**Formation energy, density and minimum direct gap of crystals that contain molybdenum**

Below are the formation energy, density and minimum direct gap of 14 crystals that contain molybdenum. None of these numbers are measured. They come from r2SCAN+D3(BJ) calculations done in VASP. The average atomic mass is just a consequence of the composition, so it is not an output of the calculations.

| crystal | formation energy (eV/atom) | density (g/cm³) | mean atomic mass (u) | minimum direct gap (eV) |
|---|---|---|---|---|
| CdMoTeO6 (P-42_1m) | −1.71 | 5.74 | 47.99 | 3.57 |
| Mo3SnS8 (P-6m2) | −0.77 | 4.84 | 55.25 | 1.43 |
| MoSnS4 (P-6m2) | −0.55 | 4.74 | 57.15 | 1.22 |
| Mo2SeS3 (P3m1) | −0.97 | 5.50 | 61.18 | 1.34 |
| WMo2S6 (P-6m2) | −1.02 | 5.69 | 63.12 | 1.60 |
| WMoS4 (Pmmn) | −1.02 | 6.30 | 68.01 | 1.68 |
| MoSeS (C2/m) | −0.90 | 5.95 | 68.99 | 1.58 |
| MoSeS (P-6m2) | −0.89 | 5.99 | 68.99 | 0.87 |
| Mo2TeS3 (Cm) | −0.85 | 5.79 | 69.28 | 1.45 |
| WMo3Se4S4 (R3m) | −0.87 | 6.65 | 76.32 | 1.61 |
| WMoTeS3 (Cm) | −0.79 | 7.01 | 83.93 | 1.39 |
| Mo4Te3Se5 (Pm) | −0.57 | 7.17 | 96.79 | 1.06 |
| WMoSe4 (P-3m1) | −0.68 | 8.04 | 99.28 | 1.34 |
| W3MoTe4Se4 (Cm) | −0.38 | 8.77 | 122.81 | 1.17 |

The minimum direct gap and the formation energy broadly run in opposite directions here. A larger minimum direct gap usually means a lower formation energy, though not in every case. WMoSe4 and MoSeS (P-6m2) are a case where the trend breaks. Although WMoSe4 has the larger minimum direct gap, at 1.34 eV versus 0.87 eV, its formation energy is higher, at −0.68 eV/atom versus −0.89 eV/atom. The minimum direct gap is largest for CdMoTeO6, with 3.57 eV, and smallest for MoSeS (P-6m2), with 0.87 eV.